## Density and mean nearest-neighbour distance of crystals of space group P-1

The density and mean nearest-neighbour distance listed here for 12 crystals of space group P-1 are calculated values. We obtained them with PET-MAD-S 1.6+D3(BJ) in UPET. No calculation went into the mean atomic mass. It is derived from the formula of each crystal. Some of the crystals listed exist only on paper. Calculations like these do not show which of them can be made.

| crystal | density (g/cm³) | mean atomic mass (u) | mean nearest-neighbour distance (Å) |
|---|---|---|---|
| H25C23NO4 | 1.3 | 7.2 | 1.15 |
| HC4BrN | 2.5 | 20.4 | 1.34 |
| ZrHfCl8 | 3.4 | 55.3 | 2.39 |
| HgH4C3NCl2 | 3.6 | 29.6 | 1.49 |
| Zr3Se2S4 | 4.4 | 62.2 | 2.59 |
| RuP3 | 5.3 | 48.5 | 2.22 |
| V2GaBiO8 | 6.2 | 42.4 | 1.81 |
| La4LuSc3O12 | 6.5 | 52.9 | 2.15 |
| TaVCdO6 | 6.6 | 48.9 | 1.83 |
| ZrHf3Se8 | 6.9 | 104.9 | 2.66 |
| Hg4Se3S | 8.3 | 133.9 | 2.45 |
| Re3Se4Cl | 8.5 | 113.7 | 2.48 |

Of the crystals listed, ZrHf3Se8 has the largest mean nearest-neighbour distance (2.66 Å) and H25C23NO4 the smallest (1.15 Å). As a rule, the mean nearest-neighbour distance is larger where the mean atomic mass is higher. This is a tendency, not a strict law. Hg4Se3S and Zr3Se2S4 go against this tendency. Hg4Se3S has the higher mean atomic mass of the two (133.9 u against 62.2 u), yet its mean nearest-neighbour distance (2.45 Å) is smaller than that of Zr3Se2S4 (2.59 Å).